# The minimum direct gap, density and volume per atom of elemental crystals

The table below lists the calculated minimum direct gap, density and volume per atom of 6 elemental crystals, obtained with LDA in SIESTA.

| crystal | structure | minimum direct gap (eV) | density (g/cm³) | volume per atom (Å³) |
|---|---|---|---|---|
| C | diamond | 5.64 | 3.58 | 5.57 |
| Si | diamond | 2.54 | 2.35 | 19.88 |
| Si | I-43m | 1.34 | 2.13 | 21.90 |
| Ge | P4_2/mnm | 0.86 | 4.66 | 25.88 |
| Ge | P4_32_12 | 0.43 | 5.93 | 20.34 |
| Se | P3_121 | 0.18 | 5.57 | 23.55 |

At one end of the range sits Ge (P4_2/mnm), with a volume per atom of 25.88 Å³. At the other end is C, with 5.57 Å³. There is a general trend for the volume per atom to be smaller where the minimum direct gap is larger. Still, there are departures from the trend, such as Si (I-43m) and Ge (P4_32_12). Here Si (I-43m) has the larger minimum direct gap, at 1.34 eV against 0.43 eV, while its volume per atom is larger, at 21.90 Å³ against 20.34 Å³.